This table gives the lattice parameter a and transverse speed of sound of 7 crystals of space group P-43m that contain selenium as calculated with LDA in VASP.

```
crystal    a (Å)  transverse speed of sound (km/s)
ZnBe3Se4  5.2198                              3.15
Zn3BeSe4  5.4576                              2.54
Zn3HgSe4  5.7022                              1.99
Cd3HgSe4  6.0400                              1.56
Cd4TeSe3  6.1247                              1.62
Mg4Te3Se  6.2550                              1.84
Cd4Te3Se  6.3238                              1.60
```

The highest transverse speed of sound in this set belongs to ZnBe3Se4 (3.15 km/s) and the lowest to Cd3HgSe4 (1.56 km/s). In most pairs of crystals, the one with the larger lattice parameter a has the lower transverse speed of sound.

Compare Mg4Te3Se with Cd3HgSe4: although Mg4Te3Se has the larger lattice parameter a, 6.2550 Å as opposed to 6.0400 Å, its transverse speed of sound (1.84 km/s) is higher than that of Cd3HgSe4 (1.56 km/s). The 3 crystals that contain zinc have a mean transverse speed of sound of 2.56 km/s, the others one of 1.66 km/s.